Table of elastic constant C12, density, mean nearest-neighbour distance and Debye temperature for elemental crystals

The elastic constant C12, density, mean nearest-neighbour distance and Debye temperature of 14 elemental crystals were calculated with PW91. The program was VASP. The results are in the table.

| crystal | C12 (GPa) | density (g/cm³) | mean nearest-neighbour distance (Å) | elastic Debye temperature (K) |
|---|---|---|---|---|
| Ba (bcc) | 7.5 | 3.645 | 4.33 | 105.05 |
| Ge (P4_32_12) | 19.7 | 5.543 | 2.53 | 320.76 |
| Si (P6_3/mmc) | 48.8 | 2.283 | 2.36 | 628.50 |
| Si (I4/mmm) | 54.4 | 2.160 | 2.36 | 554.79 |
| Al (fcc) | 58.0 | 2.703 | 2.86 | 430.30 |
| Cu (fcc) | 121.5 | 8.783 | 2.57 | 344.72 |
| Au (fcc) | 133.4 | 18.103 | 2.95 | 126.82 |
| Pd (fcc) | 154.1 | 11.510 | 2.79 | 257.69 |
| Ni (fcc) | 158.2 | 8.951 | 2.49 | 477.96 |
| Ta (bcc) | 162.5 | 16.405 | 2.88 | 246.24 |
| Rh (fcc) | 180.5 | 12.105 | 2.71 | 480.36 |
| Pt (fcc) | 217.5 | 20.546 | 2.81 | 216.41 |
| Ru (fcc) | 223.9 | 12.085 | 2.70 | 539.41 |
| Ir (fcc) | 230.1 | 21.776 | 2.75 | 424.42 |

As a rule, the density is higher in the crystals whose elastic constant C12 is higher. The rule is not strict. Not every pair follows the trend. Take Si (I4/mmm) and Ba, with an elastic constant C12 of 54.4 GPa and 7.5 GPa. The density values are 2.160 g/cm³ and 3.645 g/cm³. So the density of Si (I4/mmm) is lower, against the trend.